Each row is one of 6 indium-doped crystals that contain sulfur, and the columns give its distance to the site's neighbours and change in volume per atom as calculated with MACE-MPA-0+D3(BJ) using MACE.

| crystal | crystal structure | defect | mean distance to neighbours (Å) | change in volume (%) |
|---|---|---|---|---|
| MoS2 | P6_3/mmc | In-doped, +1% biaxial strain in the (0001) plane, cell of 24 atoms | 2.554 | -0.662 |
| MgZn2Cd3S6 | P3m1 | In-doped, cell of 36 atoms | 2.537 | 1.179 |
| ZnS | zinc blende | In-doped, cell of 32 atoms | 2.474 | 1.358 |
| Mg2Zn3HgS6 | P3m1 | In-doped, cell of 36 atoms | 2.518 | 1.250 |
| Hf2SeS3 | P3m1 | In-doped, cell of 24 atoms | 2.623 | -1.062 |
| Zn3CdS4 | P3m1 | In-doped, cell of 32 atoms | 2.463 | -0.372 |

The largest distance to the site's neighbours in the table belongs to In-doped Hf2SeS3 (2.623 Å), the smallest to In-doped Zn3CdS4 (2.463 Å). Compare the distance to the site's neighbours and change in volume per atom columns: a larger distance to the site's neighbours tends to go with a smaller change in volume per atom. One pair that goes against it is In-doped Mg2Zn3HgS6 (distance to the site's neighbours 2.518 Å, change in volume per atom 1.250 %) and In-doped Zn3CdS4 (distance to the site's neighbours 2.463 Å, change in volume per atom -0.372 %). In-doped Mg2Zn3HgS6 has the larger distance to the site's neighbours, yet its change in volume per atom is larger.